This table brings together the density of states near the Fermi level and work function of 6 films with (0001) faces. The numbers come from calculations with SCAN in GPAW. All calculations start from structures relaxed earlier with PBEsol.

| crystal | crystal structure | film | DOS within 0.2 eV of the Fermi level (states/eV per atom) | work function (eV) |
|---|---|---|---|---|
| Au(0001) | P6_3/mmc | 16.8 Å | 0.30 | 5.33 |
| Cu(0001) | hcp | 8.3 Å | 0.34 | 4.93 |
| Zr(0001) | hcp | 15.4 Å | 1.15 | 4.32 |
| Al(0001) | P6_3/mmc | 16.4 Å | 0.45 | 4.07 |
| TaMo4(0001) | R-3m | 4.6 Å | 1.19 | 3.85 |
| Li2AuP(0001) | P6_3/mmc | 15.5 Å | 0.07 | 1.82 |

At the top of the range, the work function of Au(0001) is largest, at 5.33 eV. At the bottom sits Li2AuP(0001), with 1.82 eV. In this table, the density of states near the Fermi level and the work function show no clear relation to each other.